### Table of maximum gap near the Fermi level and distance to the site's neighbours for point defects in crystals that contain antimony

Calculated values of maximum gap near the Fermi level and distance to the site's neighbours for 12 point defects in crystals that contain antimony follow. Method: r2SCAN+rVV10. Program: VASP.

| crystal | crystal structure | defect | max. gap near the Fermi level (eV) | mean distance to neighbours (Å) |
|---|---|---|---|---|
| GeSb2Te4 | R3m | 6.25% I | 0.23 | 3.2392 |
| GeSb4Te7 | P-3m1 | Pb-doped, cell of 48 atoms | 0.23 | 3.1671 |
| Sb2Te2S | R3m | 7.14% Bi, +1.2% biaxial strain in the (0001) plane | 0.77 | 3.1678 |
| Al2Ga3Sb5 | I-4m2 | 20% Bi | 0.56 | 2.7166 |
| SbSeI | Pnma | Br-doped, cell of 24 atoms | 1.32 | 2.9823 |
| BiSbTe3 | – | Si-doped, sheet, cell of 30 atoms | 0.42 | 2.8176 |
| SnBiSbSe4 | R3m | As-doped, cell of 28 atoms | 0.30 | 2.9615 |
| ScGe2SbTe5 | P3m1 | 20% Cl | 0.58 | 2.9651 |
| Sb2Te3 | R-3m | Hg-doped, cell of 35 atoms | 0.51 | 3.3398 |
| ScBi2SbTe6 | – | Ga-doped, sheet, cell of 20 atoms | 1.11 | 3.1064 |
| PbSb2Te4 | R-3m | Br-doped, cell of 28 atoms | 0.51 | 3.0619 |
| ScGe2SbSe5 | P3m1 | 5% Cl | 0.75 | 2.6619 |

Hg-doped Sb2Te3 has the largest distance to the site's neighbours in the table (3.3398 Å), ScGe2SbSe5 with 5% Cl the smallest distance to the site's neighbours (2.6619 Å). Across these crystals, maximum gap near the Fermi level and distance to the site's neighbours vary without a clear connection. Mean distance to the site's neighbours: 3.1081 Å for the 8 crystals that contain tellurium, 2.8306 Å for the rest.